The table lists the volume per atom, longitudinal speed of sound, Debye temperature and Poisson's ratio of 9 crystals that contain titanium. All values were calculated with CHGNet 0.3.0 in the chgnet package.

```
crystal        structure  volume per atom (Å³)  longitudinal speed of sound (km/s)  elastic Debye temperature (K)  Poisson's ratio
LiTiWO5             Amm2                 12.11                                4.63                          325.6           0.3484
Hf2TiNbO8             P2                 13.47                                5.23                          275.4           0.4204
Hf2TiMoO8             P2                 13.39                                5.36                          315.8           0.3959
TiCuO2              R-3m                 11.59                                5.95                          332.2           0.4186
Ca6Ti2CoNiO12        R32                 12.27                                6.49                          497.4           0.3029
TiTaO4              R-3m                 10.02                                6.68                          488.9           0.3578
HfTi2VO8            Pmmm                 11.10                                7.51                          542.0           0.3496
Ti2NbVO8            C2/m                 11.15                                7.66                          551.7           0.3498
TiVO4               Pmmm                 10.52                                7.76                          549.5           0.3639
```

Of all crystals listed, Ti2NbVO8 has the highest Debye temperature (551.7 K). Hf2TiNbO8 has the lowest Debye temperature (275.4 K). The Debye temperature generally increases with the longitudinal speed of sound. This holds for most, though not necessarily all, of the crystals. Hf2TiNbO8 and LiTiWO5 run against this trend. Hf2TiNbO8 has the higher longitudinal speed of sound (5.23 km/s against 4.63 km/s). Yet its Debye temperature is lower, at 275.4 K against 325.6 K. The 3 crystals that contain vanadium have a mean Debye temperature of 547.7 K. For the others, the mean is 372.6 K.

Whether every crystal listed here can be made is not shown by these calculations. Some are known only on paper.